Crystals of space group P-62m: elastic constant C12 and band gap

The table lists elastic constant C12 and band gap for 11 crystals of space group P-62m, all calculated with PBEsol in GPAW.

\begin{tabular}{lrr}
\hline
crystal & C12 (GPa) & band gap (eV) \\
\hline
Ti3Nb3SiGe2 & 119 & 0.0 \\
Ta2VN3 & 243 & 0.0 \\
Ti3Ta3SiGe2 & 123 & 0.0 \\
TiWGe & 186 & 0.0 \\
W6Si2Ge & 325 & 0.0 \\
Zr3Ti3SiGe2 & 76 & 0.0 \\
Ta2NbP3 & 122 & 0.0 \\
NaSrSb & 15 & 1.0 \\
LiY3Se2S3 & 49 & 2.1 \\
BaI2 & 22 & 2.8 \\
BaCl2 & 33 & 4.4 \\
\hline
\end{tabular}

With 325 GPa, W6Si2Ge has the highest elastic constant C12 in the table, while NaSrSb has the lowest, 15 GPa. As a rule, a higher elastic constant C12 goes with a smaller band gap in this table. Against the trend, the band gap of BaCl2 (4.4 eV) is larger than that of NaSrSb (1.0 eV), even though the elastic constant C12 of BaCl2 is higher, 33 GPa against 15 GPa. The 5 crystals that contain germanium have a mean elastic constant C12 of 166 GPa, the others one of 81 GPa.

Keep in mind that PBEsol usually gives band gaps smaller than those measured. These calculations say nothing about whether each crystal can be made, and a few exist only on paper.